Crystals of space group P3m1 that contain oxygen: net spin moments per atom

14 crystals of space group P3m1 that contain oxygen listed. Their net spin moments per atom were calculated with r2SCAN, run in VASP. Crystal structures: relaxed with PBE+U first. The values here were calculated on those. The mean atomic mass column comes from the formula, not from the calculations.

| crystal | net moment per atom (μB) | mean atomic mass (u) |
|---|---|---|
| YMn3AgO8 | 0.692 | 38 |
| YMn3CuO8 | 0.692 | 34 |
| LiLuMn3O8 | 0.692 | 37 |
| YCr3CuO8 | 0.608 | 34 |
| LiYCr3O8 | 0.462 | 29 |
| MnZn7O8 | 0.312 | 40 |
| Zn7CdCo2O10 | 0.302 | 42 |
| Ba5V2Cr3O14 | 0.251 | 49 |
| LiYV3O8 | 0.231 | 29 |
| Mg7Mn5O12 | 0.208 | 27 |
| MgZn8CoO10 | 0.150 | 38 |
| Zn7Co2NiO10 | 0.102 | 40 |
| Ba6Ti5MnO18 | 0.100 | 47 |
| MgCo4O5 | 0.000 | 34 |

In this table, net spin moment per atom does not track mean atomic mass in any visible way. The 5 crystals that contain yttrium average 0.537 μB in net spin moment per atom. The others average 0.235 μB.